### The change in volume per atom and distance to the site's neighbours of point defects in crystals that contain titanium

This table gathers change in volume per atom and distance to the site's neighbours for 9 point defects in crystals that contain titanium. All of them came from MACE-MPA-0 calculations run in MACE 0.3.16.

```json
[
  {"crystal": "Gd4TiSe4O4", "crystal structure": "C2/m", "defect": "12.5% Cl", "change in volume (%)": 0.44, "mean distance to neighbours (Å)": 3.17},
  {"crystal": "Ti2CuAu", "crystal structure": "P4mm", "defect": "12.5% Zr", "change in volume (%)": 2.51, "mean distance to neighbours (Å)": 2.96},
  {"crystal": "Ti3In3Ir2", "crystal structure": "P-62m", "defect": "Mo-doped, cell of 24 atoms", "change in volume (%)": -0.60, "mean distance to neighbours (Å)": 2.91},
  {"crystal": "ZrTiSi4", "crystal structure": "F222", "defect": "25% Hf", "change in volume (%)": -0.20, "mean distance to neighbours (Å)": 2.75},
  {"crystal": "TiMoSi", "crystal structure": "Ima2", "defect": "Ga-doped, cell of 24 atoms", "change in volume (%)": 0.78, "mean distance to neighbours (Å)": 2.59},
  {"crystal": "BaTi2As2O", "crystal structure": "P4/mmm", "defect": "Cl-doped, cell of 24 atoms", "change in volume (%)": 3.73, "mean distance to neighbours (Å)": 2.42},
  {"crystal": "Zr2HfTiN4", "crystal structure": "R3m", "defect": "12.5% Ta", "change in volume (%)": -0.86, "mean distance to neighbours (Å)": 2.22},
  {"crystal": "Ti6AlGaC2", "crystal structure": "P4/mmm", "defect": "8.33% Mg", "change in volume (%)": 1.02, "mean distance to neighbours (Å)": 2.12},
  {"crystal": "HfTiO4", "crystal structure": "P2_12_12", "defect": "Ta-doped, cell of 24 atoms", "change in volume (%)": -0.40, "mean distance to neighbours (Å)": 2.02}
]
```

There was no obvious pattern connecting the change in volume per atom to the distance to the site's neighbours in this set. Among these crystals, Cl-doped BaTi2As2O had the largest change in volume per atom, at 3.73 %, and Zr2HfTiN4 with 12.5% Ta the smallest, at -0.86 %.